Using the unnamed code and PBEsol, I worked out the outward shift of the neighbours and maximum shift of a host atom of 11 point defects in crystals that contain aluminium. The results are gathered in the table.

| crystal | crystal structure | defect | mean outward shift of neighbours (Å) | max. shift of a host atom (Å) |
|---|---|---|---|---|
| AlGa3Sb4 | Cm | Ga-on-Al antisite (site 1 of 2), cell of 32 atoms | −0.013 | 0.02 |
| Al | fcc | Al vacancy, cell of 35 atoms | −0.055 | 0.06 |
| AlW2N | P6_3/mmc | W vacancy, cell of 31 atoms | 0.050 | 0.10 |
| ZrAl3 | I4/mmm | Al vacancy (site 2 of 3), cell of 39 atoms | −0.037 | 0.11 |
| Al5Rh2 | P6_3/mmc | Al vacancy (next to 4 Al and 3 Rh), cell of 27 atoms | −0.032 | 0.11 |
| TaNbAl2O8 | Cm | O vacancy (site 4 of 8), cell of 35 atoms | −0.036 | 0.12 |
| Al2SbAs | P3m1 | As-on-Al antisite (site 6 of 6), cell of 48 atoms | 0.117 | 0.13 |
| Cs2AlAgCl6 | Fm-3m | Ag-on-Al antisite, cell of 40 atoms | 0.226 | 0.23 |
| AlGa4As4P | Cm | Ga vacancy (site 4 of 4), cell of 29 atoms | −0.214 | 0.33 |
| AlCoAg | I4mm | Al vacancy, cell of 26 atoms | −0.351 | 0.37 |
| Mg2AlInP2O10 | P2_1 | O vacancy (site 7 of 10), cell of 31 atoms | 0.071 | 0.65 |

Knowing the maximum shift of a host atom of a crystal in this table does not help much in guessing its outward shift of the neighbours. If I sort the table by maximum shift of a host atom, the O vacancy in Mg2AlInP2O10 comes out on top at 0.65 Å and the Ga-on-Al antisite in AlGa3Sb4 at the bottom at 0.02 Å.